Films that contain cobalt: density of states near the Fermi level, maximum atomic spin moment and work function

Below are density of states near the Fermi level, maximum atomic spin moment and work function of 9 films that contain cobalt. All values were calculated with rVV10 using VASP. Structures were relaxed beforehand with PBEsol.

```
crystal            crystal structure                     film  DOS within 0.2 eV of the Fermi level (states/eV per atom)  max. spin moment of an atom (μB)  work function (eV)
Ti2CoO3(11-20)                     –   8 Å, Co at the surface                                                      0.420                             1.337                 4.6
Ca3Co6As4P2(101)                   –   11 Å, P at the surface                                                      0.647                             0.286                 4.7
CaCo2As2(101)                      –  11 Å, As at the surface                                                      0.677                             0.241                 4.7
AlCo2Cu2(110)                   Imm2                    6.2 Å                                                      0.781                             1.556                 4.9
Ca3Co6Sb2As4(101)                  –  11 Å, Sb at the surface                                                      0.820                             0.000                 4.5
ThCo2Si2(100)                 I4/mmm                    6.0 Å                                                      0.861                             0.000                 4.3
Cr6Co(111)                         –  11 Å, Co at the surface                                                      0.877                             1.130                 4.8
CoNi2(0001)                    P-3m1                   18.0 Å                                                      1.239                             1.697                 5.1
Co4PdIr(110)                       –   7 Å, Ir at the surface                                                      1.275                             1.815                 5.3
```

For the remaining entries the mean maximum atomic spin moment is 1.256 μB, against 0.176 μB for the 3 that contain calcium. The maximum atomic spin moment and the work function tend to increase together across the table. Ti2CoO3(11-20) and Ca3Co6As4P2(101) go against this: Ti2CoO3(11-20) has the larger maximum atomic spin moment (1.337 μB against 0.286 μB), yet its work function is smaller, 4.6 eV against 4.7 eV.